Computed minimum optical phonon frequency, mean nearest-neighbour distance and maximum zone-centre phonon frequency without LO shift for a set of crystals of three elements

Table 1 gives calculated values of minimum optical phonon frequency, mean nearest-neighbour distance and maximum zone-centre phonon frequency without LO shift for 15 crystals of three elements. The calculations used LDA and were run in CP2K.

```
crystal   structure  min. optical phonon at Γ (cm⁻¹)  mean nearest-neighbour distance (Å)  max. phonon at Γ, no LO shift (cm⁻¹)
ZrSiO4        F-43m                               26                               1.6678                                  1062
ZnSiO3          R32                               94                               1.8220                                   816
ZrAlB4         Pmmm                              157                               1.9634                                   959
InMoO4         Cmmm                               44                               1.9704                                   795
YScN2      I4_1/amd                               41                               2.2509                                   493
Al4As3P       P-43m                               99                               2.3959                                   403
TiVGe2       P4/mmm                               88                               2.4906                                   333
GaInAs2       P-4m2                               56                               2.4957                                   245
Ca3PN         Pm-3m                              103                               2.5099                                   406
Cd4TeS3       P-43m                               44                               2.5603                                   272
Al2SbP         R-3m                              112                               2.5965                                   313
Hg4Te3Se      P-4m2                               16                               2.7472                                   157
Bi2SbS3        P3m1                               22                               2.7894                                   255
Ca2TeSe         R3m                               25                               2.8447                                   234
Ca3SbCl3      Pm-3m                               63                               2.9055                                   275
```

Crystals with a higher maximum zone-centre phonon frequency without LO shift tend to have a smaller mean nearest-neighbour distance. A counterexample is found in Al2SbP and GaInAs2. With 313 cm⁻¹ against 245 cm⁻¹, Al2SbP has the higher maximum zone-centre phonon frequency without LO shift. With 2.5965 Å against 2.4957 Å, its mean nearest-neighbour distance is still larger than that of GaInAs2. Ca3SbCl3 shows the largest mean nearest-neighbour distance in the table, with 2.9055 Å. ZrSiO4 lies at the other end, with 1.6678 Å.